For 8 crystals that contain nickel I have computed the net spin moments per atom with LDA, using VASP. The results are collected in the table below. I did not relax the structures with the method used for the properties but beforehand, with r2SCAN. I have included the mean atomic mass for reference. It is taken from the formula, not computed.

| crystal | structure | net moment per atom (μB) | mean atomic mass (u) |
|---|---|---|---|
| InNi3 | P6_3/mmc | 0.09 | 72.72 |
| Fe2NiSe4 | C2/m | 0.50 | 69.47 |
| MnNi3 | Cu3Au type | 1.09 | 57.75 |
| Ni2Rh7 | P-31m | 0.00 | 93.08 |
| Ba6Ni5O15 | R32 | 0.08 | 52.21 |
| MnFeNi3Pd3 | Pmmm | 1.19 | 75.77 |
| FeCoNi4Pt3 | Cm | 0.90 | 103.87 |
| Fe7Ni2 | P-31m | 2.08 | 56.48 |

The mean atomic mass gives little indication of the net spin moment per atom here. The two do not appear to be related in any clear way. If I take only the 4 crystals that contain iron, the mean net spin moment per atom comes to 1.17 μB. The remaining crystals give a mean of 0.32 μB. The net spin moment per atom ranges from 0.00 μB for Ni2Rh7 to 2.08 μB for Fe7Ni2.